### Crystals of space group P-3m1: computed formation energies

We calculated formation energies for 10 crystals of space group P-3m1 with PBEsol in VASP, and the results are collected in the table below. The mean atomic mass in the table is not a calculated result. It follows directly from the formula.

| crystal | formation energy (eV/atom) | mean atomic mass (u) |
|---|---|---|
| Ta4CN3 | −0.99 | 97.2 |
| CeLu2H9 | −0.59 | 41.6 |
| RbNaSeO4 | −1.40 | 35.9 |
| La2ScIn9 | −0.46 | 113.0 |
| K9Te3HF2 | −1.38 | 51.6 |
| Ba3Sc2HfO9 | −3.12 | 55.0 |
| Sr2NbPTe6 | −0.56 | 106.5 |
| PtTeSe | −0.39 | 133.9 |
| Sr2NbSbTe6 | −0.55 | 115.6 |
| V4AsPC2 | −0.71 | 41.7 |

Sorting by formation energy mostly sorts by mean atomic mass as well: crystals with a higher formation energy generally show a higher mean atomic mass. CeLu2H9 and Ba3Sc2HfO9 are a case where it does not hold. CeLu2H9 has −0.59 eV/atom for formation energy and Ba3Sc2HfO9 has −3.12 eV/atom, yet the mean atomic mass of CeLu2H9 is lower, at 41.6 u against 55.0 u. Of all the crystals listed, PtTeSe has the highest formation energy (−0.39 eV/atom) and Ba3Sc2HfO9 the lowest (−3.12 eV/atom).

One caveat: not all of these crystals are known to be makeable, and calculations of this kind do not settle that. Some are paper-only.